Results for crystals that contain oxygen: minimum direct gaps

Listed below are 19 crystals that contain oxygen together with their minimum direct gaps. These values were obtained from PBE calculations in CP2K 2026.2. Structural relaxation was carried out in advance with PBEsol, not with the method used for the values reported here. The mean atomic mass is included for reference. It is determined by the formula, not by the calculations.

| crystal | structure | mean atomic mass (u) | minimum direct gap (eV) |
|---|---|---|---|
| ZrSi2GeO8 | C2 | 29.00 | 4.59 |
| K2SiSnCO7 | P2_1/m | 29.08 | 3.33 |
| K3Cr2CuO8 | P-3m1 | 29.49 | 1.10 |
| Li2NbSbO6 | R-3 | 32.45 | 3.20 |
| ScInSiGeO7 | P1 | 33.86 | 3.38 |
| ZrSiGe2O6 | Pmm2 | 36.06 | 2.34 |
| K4TeO5 | P-1 | 36.40 | 1.92 |
| KLaTi2O6 | Amm2 | 36.97 | 2.07 |
| ZrTiGe2O6 | I4mm | 38.03 | 2.62 |
| Y3ScO6 | R3 | 40.77 | 4.53 |
| Zr2HfTiO8 | C2/m | 44.73 | 2.48 |
| K2TaNbO6 | P4/mmm | 44.80 | 1.97 |
| Sc2ZrPbO6 | I-42m | 48.43 | 2.66 |
| Sr3HfTiO7 | I4mm | 50.10 | 2.18 |
| LaYO3 | P3m1 | 55.16 | 4.46 |
| YTaO4 | C2/c | 55.64 | 4.16 |
| BaSr4O5 | Immm | 56.78 | 2.50 |
| ZrHf3O8 | C222 | 62.89 | 4.35 |
| LuTaO4 | C2/c | 69.99 | 4.15 |

From these data, no systematic connection between mean atomic mass and minimum direct gap can be identified. The largest minimum direct gap in the table belongs to ZrSi2GeO8 (4.59 eV). The smallest belongs to K3Cr2CuO8 (1.10 eV).